Computed density of states near the Fermi level and maximum shift of a host atom for point defects in crystals that contain titanium

What the table holds is the density of states near the Fermi level and maximum shift of a host atom of 12 point defects in crystals that contain titanium, and every value comes from a PBE calculation run in VASP 6.6.1.

```
crystal     crystal structure                                                                         defect  DOS within 0.4 eV of the Fermi level (states/eV per atom)  max. shift of a host atom (Å)
TiSi                     Pnma                                            Ti-on-Si antisite, cell of 32 atoms                                                       0.56                           0.20
HfTi2TaSi8                 Pm                                     Si vacancy (site 3 of 8), cell of 23 atoms                                                       0.31                           0.14
TiN                    I4/mmm             N vacancy, +3% biaxial strain in the (001) plane, cell of 31 atoms                                                       0.46                           0.13
Sr3Ti2NbO9             P4/mmm                                      O vacancy (site 3 of 4), cell of 29 atoms                                                       0.29                           0.11
TiTaRu2                P4/mmm                                                   Ta vacancy, cell of 31 atoms                                                       0.49                           0.10
Ti4AlInN2               P-6m2                                     Ti vacancy (site 1 of 2), cell of 31 atoms                                                       0.47                           0.09
Ti3CN2                  P-3m1                                     Ti vacancy (next to 6 N), cell of 23 atoms                                                       0.25                           0.08
Ti3Ir                   Pm-3n                                                   Ir vacancy, cell of 31 atoms                                                       1.37                           0.08
Ti2Ni            antifluorite                                            Ti-on-Ni antisite, cell of 24 atoms                                                       1.62                           0.06
TiMoN2                  P-3m1  Ti-on-Mo antisite, +0.5% biaxial strain in the (0001) plane, cell of 36 atoms                                                       0.44                           0.05
HfTi3CN3                  R3m                                            Ti-on-Hf antisite, cell of 32 atoms                                                       0.38                           0.04
Ti2TaAl8Ru               Amm2                              Ta-on-Ti antisite (site 2 of 2), cell of 36 atoms                                                       0.51                           0.02
```

Nothing in the table has a maximum shift of a host atom above that of the Ti-on-Si antisite in TiSi, 0.20 Å, or below that of the Ta-on-Ti antisite in Ti2TaAl8Ru, 0.02 Å. As for density of states near the Fermi level and maximum shift of a host atom, I can't see a clear link between them in these numbers.